### Calculated minimum optical phonon frequency, formation energy, lattice parameter a and maximum zone-centre phonon frequency without LO shift of crystals of space group P3m1 that contain bromine

Calculations with rVV10, performed in the unnamed plane-wave code, provide the minimum optical phonon frequency, formation energy, lattice parameter a and maximum zone-centre phonon frequency without LO shift of the 6 crystals of space group P3m1 that contain bromine shown below.

```
crystal  min. optical phonon at Γ (cm⁻¹)  formation energy (eV/atom)   a (Å)  max. phonon at Γ, no LO shift (cm⁻¹)
SnPBr                                 28                       −0.29  3.9730                                   289
Ga2BrN                               −26                       −0.29  3.3428                                   586
SnBiBr                                46                       −0.32  3.7576                                   125
SnAsBr                                22                       −0.32  4.1277                                   196
Sn3I5Br                               16                       −0.91  4.5088                                   146
Pb3I5Br                               15                       −1.02  4.5845                                   126
```

A higher formation energy tends to go with a smaller lattice parameter a, although the relation is not strict. Against this tendency, the lattice parameter a of SnPBr is larger than that of SnBiBr, 3.9730 Å as opposed to 3.7576 Å, even though SnPBr has the higher formation energy of the two (−0.29 eV/atom as opposed to −0.32 eV/atom). Of the crystals listed, Pb3I5Br has the largest lattice parameter a, at 4.5845 Å, and Ga2BrN has the smallest, at 3.3428 Å. In the table of phonon frequencies, a negative value denotes an imaginary frequency, which indicates that the structure is not stable in this form.